### Computed work function and density of states near the Fermi level of films that contain indium

We calculated the work function and density of states near the Fermi level of 13 films that contain indium with r2SCAN, using VASP 6.6.1, and collected the results in the table below. Structural relaxation had been performed beforehand with PBEsol.

```
crystal	crystal structure	film	work function (eV)	DOS within 0.2 eV of the Fermi level (states/eV per atom)
AlIn2Sb2N(100)	I-4m2	8.2 Å	4.33	0.134
In2BAsP2(100)	I-4m2	7.6 Å	4.65	0.161
InAgSe2(100)	P4/nmm	3.9 Å	4.38	0.183
Li2InAg(110)	F-43m	9.2 Å	3.94	0.274
In4Au3Si2(111)	–	11 Å, Si at the surface	4.86	0.294
ScInTe2(10-10)	–	11 Å, In at the surface	3.75	0.296
InAu3BiSb(001)	P2_1/m	8.8 Å	4.37	0.380
Al2In4Au3(111)	–	11 Å, Al at the surface	4.36	0.389
InNiPdSb(100)	–	7 Å, In at the surface	4.51	0.416
ScIn3(111)	Cu3Au type	12.9 Å	4.11	0.496
InNi2AuPd2Sb2(100)	–	7 Å, Au at the surface	4.61	0.594
InNi2Bi(100)	Pmn2_1	6.0 Å	4.45	0.638
La2InAu3(110)	–	8 Å, In at the surface	3.45	0.914
```

The extremes of the density of states near the Fermi level were 0.914 states/eV per atom for La2InAu3(110) and 0.134 states/eV per atom for AlIn2Sb2N(100). No clear relation between the density of states near the Fermi level and the work function was found in this table. Despite a similar density of states near the Fermi level, 0.294 states/eV per atom for In4Au3Si2(111) and 0.296 states/eV per atom for ScInTe2(10-10), their work function differed markedly, at 4.86 eV and 3.75 eV. A mean density of states near the Fermi level of 0.549 states/eV per atom was found for the 3 crystals that contain nickel, and one of 0.352 states/eV per atom for the rest.